Calculated density and Fermi velocity of crystals that contain copper

For 8 crystals that contain copper, the density and Fermi velocity were calculated with PBEsol. The calculations were run in VASP, and the results are collected in the table.

| crystal | density (g/cm³) | mean Fermi velocity (×10⁵ m/s) |
|---|---|---|
| CuAuPt2 (Heusler) | 18.3 | 3.2 |
| InCuAu2 (I4/mmm) | 14.3 | 13.2 |
| CuRuWMo (Pmm2) | 13.2 | 3.9 |
| CuAgPdBi (F-43m) | 11.6 | 7.9 |
| CoCu2Ag (R3m) | 9.7 | 4.1 |
| AlCuRh2 (P4/mmm) | 9.6 | 2.8 |
| CdCu2 (I4/mmm) | 9.4 | 11.1 |
| CuSe (zinc blende) | 6.0 | 5.5 |

No clear relation between density and Fermi velocity is seen in this table. For CuAuPt2, a density of 18.3 g/cm³ is calculated, which is the highest in the table. The lowest density is that of CuSe, 6.0 g/cm³.